**Maximum shift of a host atom and outward shift of the neighbours calculated for oxygen vacancies in crystals that contain oxygen**

For 13 oxygen vacancies in crystals that contain oxygen, the maximum shift of a host atom and outward shift of the neighbours were calculated with SevenNet-0 using SevenNet 0.13.0, and the results are collected in the table.

```
crystal     crystal structure                                                     defect  max. shift of a host atom (Å)  mean outward shift of neighbours (Å)
CsO2                   I4/mmm                                O vacancy, cell of 23 atoms                          0.631                                  -0.6
Mg4ZnCdO6                  Pm        O vacancy (next to 5 Mg and 1 Zn), cell of 23 atoms                          0.602                                   0.0
Mg3CuO4                 Pm-3m                 O vacancy (next to 6 Mg), cell of 31 atoms                          0.105                                   0.1
ZrTi2Pb3O9               P4mm                  O vacancy (site 1 of 6), cell of 29 atoms                          0.093                                   0.0
SrTiO3                 I4/mcm                  O vacancy (6-fold site), cell of 39 atoms                          0.146                                   0.1
SrCaTi2O6               I-42m                  O vacancy (site 2 of 2), cell of 39 atoms                          0.185                                   0.1
HfTiO4                   C2/m                  O vacancy (site 2 of 4), cell of 35 atoms                          0.191                                   0.1
BaSb2O6                 P-31m                                O vacancy, cell of 26 atoms                          0.155                                   0.0
ZnSiO3                    R32                  O vacancy (2-fold site), cell of 39 atoms                          0.330                                   0.3
AlIn2Cu3O6               C2/m  O vacancy (next to 2 Al, 1 Cu and 1 In), cell of 35 atoms                          0.685                                   0.1
ZrHfO4                     Pc                  O vacancy (site 4 of 4), cell of 23 atoms                          0.115                                   0.0
BaTiO3                   Amm2                 O vacancy (next to 2 Ti), cell of 29 atoms                          0.217                                   0.1
Li4TiO4                  Cmcm                  O vacancy (site 2 of 2), cell of 35 atoms                          0.324                                   0.2
```

Of the crystals in the table, the O vacancy in AlIn2Cu3O6 had the largest maximum shift of a host atom, at 0.685 Å, and the O vacancy in ZrTi2Pb3O9 the smallest maximum shift of a host atom, at 0.093 Å. The values did not reveal any clear link between the maximum shift of a host atom and the outward shift of the neighbours.